## Calculated volume per atom and band gap for crystals that contain potassium

We have now calculated the volume per atom and band gap for 14 crystals that contain potassium, using PBEsol in Quantum ESPRESSO 7.5, and the results are collected in the table. The mean atomic mass in the table follows from the formula alone, so no calculation was needed for it.

| crystal | structure | mean atomic mass (u) | volume per atom (Å³) | band gap (eV) |
|---|---|---|---|---|
| K2TaBr6 | Fm-3m | 82 | 30.61 | 0.0 |
| K2SnPbH6 | P4/mmm | 41 | 16.72 | 0.0 |
| KCuP | P6_3/mmc | 45 | 22.07 | 0.0 |
| KGaSO | Pmm2 | 39 | 20.17 | 0.0 |
| KGa2In | Heusler | 73 | 23.28 | 0.0 |
| K2PbBi3 | R-3m | 152 | 34.89 | 0.0 |
| K3La2YTe6 | C2/m | 104 | 36.43 | 1.4 |
| Cs3KPb2O6 | Pm | 79 | 21.20 | 1.5 |
| KO | P-62m | 28 | 17.54 | 2.3 |
| KNa3H4 | Pm-3m | 14 | 16.09 | 2.8 |
| K3PCl6 | Fm-3m | 36 | 29.34 | 2.9 |
| KTi2AlO6 | Amm2 | 26 | 15.95 | 3.1 |
| K3InCl6 | Fm-3m | 44 | 31.37 | 3.6 |
| K2CaZnF6 | P4/mmm | 30 | 15.23 | 4.7 |

Of the crystals in the table, K3La2YTe6 has the largest volume per atom, at 36.43 Å³, and K2CaZnF6 the smallest, at 15.23 Å³. Where the volume per atom is larger, the mean atomic mass is usually higher too. Compare K3PCl6 with Cs3KPb2O6. The volume per atom is larger for K3PCl6 (29.34 Å³ against 21.20 Å³), but the mean atomic mass of K3PCl6 is lower (36 u against 79 u). The mean volume per atom is 18.71 Å³ among the 4 crystals that contain oxygen and 25.60 Å³ among those that don't.